Calculated longitudinal speed of sound, Debye temperature and bulk modulus of crystals that contain iron

Listed here are 7 crystals that contain iron with their longitudinal speed of sound, Debye temperature and bulk modulus, calculated at the MEAM level using LAMMPS.

```
crystal	longitudinal speed of sound (km/s)	elastic Debye temperature (K)	bulk modulus (GPa)
Fe2Ni (I4/mmm)	5.604	404.4	173.83
MnFe2CoNi8 (Pmm2)	5.919	469.9	185.21
Mn2FeCo3Ni6 (Pmm2)	5.859	449.4	189.00
MnFeCo3Ni3 (P4mm)	5.871	452.4	189.87
Fe2CoNi2 (R-3m)	5.824	427.6	193.04
Fe2CoNi2 (P4/m)	5.957	450.5	194.94
FeCo3 (C2/m)	6.017	444.2	208.01
```

FeCo3 has the highest bulk modulus in the table, at 208.01 GPa, while Fe2Ni has the lowest, at 173.83 GPa. The table shows a general trend of higher bulk moduli in crystals with higher longitudinal speeds of sound. The tendency does not hold for MnFe2CoNi8 and Fe2CoNi2 (R-3m). The longitudinal speed of sound is 5.919 km/s for MnFe2CoNi8 and 5.824 km/s for Fe2CoNi2 (R-3m), so it is higher for MnFe2CoNi8, whereas the bulk modulus of MnFe2CoNi8 (185.21 GPa) is lower than that of Fe2CoNi2 (R-3m) (193.04 GPa).